### A look at change in volume per atom and distance to the site's neighbours in point defects in crystals that contain silicon

Here 12 point defects in crystals that contain silicon are set side by side by their change in volume per atom and distance to the site's neighbours. Every value was computed with PBEsol using GPAW 26.7.0.

| crystal | crystal structure | defect | change in volume (%) | mean distance to neighbours (Å) |
|---|---|---|---|---|
| Si5Sn | P3m1 | B-doped, cell of 24 atoms | −4.088 | 2.1029 |
| Si3Ge4Sn | R3m | In-doped, cell of 32 atoms | −0.333 | 2.5583 |
| Si4Ge7Sn | P3m1 | 6.25% P | 0.049 | 2.4981 |
| Si3Ge | R3m | Ga-doped, cell of 48 atoms | 0.104 | 2.3995 |
| HfTiIr2Si4 | Pm | 25% Zn, +2% biaxial strain in the (001) plane | 0.294 | 2.6212 |
| CaMnSi | P4/nmm | 25% Al | 0.444 | 2.4876 |
| NiSi2 | fluorite | Ge-doped, cell of 24 atoms | 0.929 | 2.3848 |
| V3Si | Pm-3n | 25% Zn | 1.039 | 2.6655 |
| Si | R-3 | 6.25% As | 1.106 | 2.4492 |
| Si5C | P-6m2 | Sn-doped, cell of 36 atoms | 1.601 | 2.4825 |
| CoSi | P2_13 | Sn-doped, cell of 32 atoms | 2.721 | 2.6230 |
| SiGe3Sn2N8 | Cm | Sb-doped, cell of 28 atoms | 3.471 | 2.0941 |

Knowing the distance to the site's neighbours of a crystal here says little about its change in volume per atom, as the two do not follow each other in any clear way. B-doped Si5Sn and Sb-doped SiGe3Sn2N8 are almost identical in distance to the site's neighbours, at 2.1029 Å and 2.0941 Å, yet their change in volume per atom differs clearly: −4.088 % against 3.471 %.